Ionisation energy, minimum direct gap and electron affinity for films with (100) faces that contain oxygen

Listed below are 16 films with (100) faces that contain oxygen with their ionisation energy, minimum direct gap and electron affinity, all calculated with HSE06@PBE in GPAW 26.7.0. Prior to these calculations, PBEsol was used to relax the structures.

| crystal | crystal structure | film | ionisation energy (eV) | minimum direct gap (eV) | electron affinity (eV) |
|---|---|---|---|---|---|
| RbTlO(100) | P4/nmm | 10.2 Å | 3.9 | 1.9 | 2.84 |
| Zr2SO3(100) | – | 10 Å, S at the surface | 7.2 | 3.1 | 4.66 |
| GaInO3(100) | – | 13 Å, In at the surface | 7.9 | 3.4 | 4.54 |
| InHO2(100) | Pmn2_1 | 6.6 Å | 8.0 | 3.4 | 4.66 |
| RbAuO2(100) | Cmcm | 4.7 Å | 4.4 | 3.6 | 0.98 |
| Ba2CaB2O6(100) | C2/m | 4.2 Å | 4.9 | 3.7 | 1.19 |
| BaSrO4(100) | Pmn2_1 | 7.6 Å | 4.7 | 3.9 | 0.80 |
| Ga2O3(100) | C2/m | 17.9 Å | 8.4 | 4.0 | 4.41 |
| GeO2(100) | rutile | 4.4 Å | 10.0 | 4.4 | 5.65 |
| TaPO5(100) | – | 10 Å, O at the surface | 8.8 | 4.7 | 4.35 |
| LiSiNO(100) | Pca2_1 | 5.2 Å | 6.8 | 4.8 | 1.97 |
| YTaO4(100) | P2_1 | 5.1 Å | 7.9 | 4.8 | 3.21 |
| GaPO4(100) | I-4 | 4.9 Å | 9.6 | 4.9 | 4.69 |
| MgZnGe3O8(100) | – | 10 Å, Zn at the surface | 8.3 | 5.0 | 3.26 |
| HfO2(100) | P4_2/nmc | 14.2 Å | 6.9 | 5.6 | 1.31 |
| ZrHfO4(100) | Cmmm | 13.7 Å | 8.6 | 5.7 | 2.96 |

Among all entries, GeO2(100) shows the largest electron affinity (5.65 eV) and BaSrO4(100) the smallest (0.80 eV). Sorting by ionisation energy shows a tendency: the higher the ionisation energy, the larger the electron affinity, with some departures.

ZrHfO4(100) and Zr2SO3(100) run against this tendency: ZrHfO4(100) has the higher ionisation energy of the two (8.6 eV against 7.2 eV), yet its electron affinity is smaller (2.96 eV against 4.66 eV). TaPO5(100) is another exception: its ionisation energy is higher than that of InHO2(100) (8.8 eV vs. 8.0 eV), yet its electron affinity is smaller (4.35 eV vs. 4.66 eV). Mean electron affinity: 4.55 eV for the 3 crystals that contain gallium, 2.91 eV for the others.